**Minimum direct gap and refractive index across crystals of space group Pnma**

Calculations with PBE in the unnamed code supplied the minimum direct gap and refractive index for the 8 crystals of space group Pnma listed here. Mean atomic masses follow from the chemical formulas and are therefore not computed quantities.

```
crystal  minimum direct gap (eV)  mean atomic mass (u)  long-wavelength refractive index
CaH2                       3.749                 14.03                             2.110
YAlO3                      5.692                 32.78                             2.029
PbF2                       4.588                 81.73                             1.867
CdF2                       2.868                 50.14                             1.745
GeF2                       4.061                 36.88                             1.670
BaF2                       6.954                 58.44                             1.587
CaF2                       7.470                 26.02                             1.550
SrF2                       6.999                 41.87                             1.540
```

The largest minimum direct gap in the table belongs to CaF2 (7.470 eV), the smallest to CdF2 (2.868 eV). Crystals with a higher refractive index tend, on the whole, to have a smaller minimum direct gap.

The trend fails for YAlO3 against CdF2: YAlO3 leads in refractive index (2.029 against 1.745), but its minimum direct gap is larger (5.692 eV against 2.868 eV). The sequence CaF2 7.470 eV, SrF2 6.999 eV, BaF2 6.954 eV exchanges one element for the next one down its group, and the minimum direct gap decreases steadily along the way.